Calculations with EAM in LAMMPS 22 Jul 2025 were carried out for 9 crystals that contain silver, and the resulting Poisson's ratio and Young's modulus are collected below. Mean atomic masses were determined from the formulae and are not outputs of the calculations.

| crystal | structure | Poisson's ratio | mean atomic mass (u) | Young's modulus (GPa) |
|---|---|---|---|---|
| AgMo3 | Fm-3m | 0.3124 | 98.9 | 236.3 |
| CoAg | WC type | 0.3554 | 83.4 | 124.3 |
| Ag3Pd | P-6m2 | 0.3594 | 107.5 | 95.1 |
| Cu2AgPt | I-4m2 | 0.3617 | 107.5 | 115.0 |
| Co3CuAg2 | P3m1 | 0.3640 | 76.0 | 114.2 |
| Al12Ag3Au | Im-3m | 0.3724 | 52.8 | 71.9 |
| CuAg | P2_1/m | 0.3777 | 85.7 | 94.1 |
| Al2Ni2Cu3Ag3 | Pm | 0.3807 | 68.6 | 80.6 |
| ZrAg | R-3m | 0.3816 | 99.5 | 77.1 |

At the ends of the range of the Poisson's ratio stand ZrAg (0.3816) and AgMo3 (0.3124). On the whole, the Poisson's ratio is lower where the Young's modulus is higher, although the tendency is not strict. One departure from this is found for Al2Ni2Cu3Ag3 compared with Al12Ag3Au. The Young's modulus is higher for Al2Ni2Cu3Ag3 (80.6 GPa against 71.9 GPa), but the Poisson's ratio is higher (0.3807 against 0.3724).